### Computed values of minimum optical phonon frequency and density of states near the Fermi level for crystals that contain molybdenum

Calculations with PBEsol in the unnamed plane-wave code give the minimum optical phonon frequency and density of states near the Fermi level listed below for 8 crystals that contain molybdenum.

| crystal | structure | min. optical phonon at Γ (cm⁻¹) | DOS within 0.2 eV of the Fermi level (states/eV per atom) |
|---|---|---|---|
| TaRhWMo | F-43m | 112 | 1.21 |
| CoCuAgMo | F-43m | 165 | 1.06 |
| OsMo3 | Pm-3n | 92 | 1.01 |
| Ti2CuMo | P4/mmm | 138 | 0.96 |
| WMoN | R3m | 122 | 0.54 |
| WMoC | Pmn2_1 | 122 | 0.53 |
| Hf3MoN4 | P-6m2 | -82 | 0.51 |
| TaWMo2 | F-43m | 188 | 0.43 |

In this set of crystals, the density of states near the Fermi level does not follow the minimum optical phonon frequency in any recognizable way.

In the table of phonon frequencies, a negative entry denotes an imaginary frequency. Such a frequency indicates that the structure is not stable in the form considered.